The following table gives the density of states near the Fermi level and work function of 6 films that contain silver, as calculated with vdW-DF-C09 in SIESTA. The calculations used structures that had previously been relaxed with PBEsol.

```json
[
  {"crystal": "Al2CoAg(110)", "crystal structure": "P4/mmm", "film": "8.1 Å", "DOS within 0.2 eV of the Fermi level (states/eV per atom)": 0.483, "work function (eV)": 4.6},
  {"crystal": "GaCoAgAu(110)", "crystal structure": "P4mm", "film": "4.1 Å", "DOS within 0.2 eV of the Fermi level (states/eV per atom)": 0.964, "work function (eV)": 4.6},
  {"crystal": "Ag3Sn(100)", "crystal structure": "Pmmn", "film": "4.8 Å", "DOS within 0.2 eV of the Fermi level (states/eV per atom)": 0.474, "work function (eV)": 4.4},
  {"crystal": "CoCu2Ag(11-20)", "crystal structure": "P-6m2", "film": "7.8 Å", "DOS within 0.2 eV of the Fermi level (states/eV per atom)": 0.732, "work function (eV)": 4.3},
  {"crystal": "Al3Ag(010)", "crystal structure": "R-3m", "film": "4.3 Å", "DOS within 0.2 eV of the Fermi level (states/eV per atom)": 0.425, "work function (eV)": 4.2},
  {"crystal": "Mg2AgHg3(001)", "crystal structure": "–", "film": "14 Å, Ag at the surface", "DOS within 0.2 eV of the Fermi level (states/eV per atom)": 0.374, "work function (eV)": 3.9}
]
```

A tendency was apparent for the density of states near the Fermi level to be higher in crystals whose work function was larger. A comparison of Al2CoAg(110) and CoCu2Ag(11-20) gave a contrary result: Al2CoAg(110) had a larger work function (4.6 eV, against 4.3 eV for CoCu2Ag(11-20)), but its density of states near the Fermi level was lower (0.483 states/eV per atom, against 0.732 states/eV per atom). Averaged over the 3 crystals that contain cobalt, the density of states near the Fermi level was 0.726 states/eV per atom, compared with 0.424 states/eV per atom for the remaining crystals.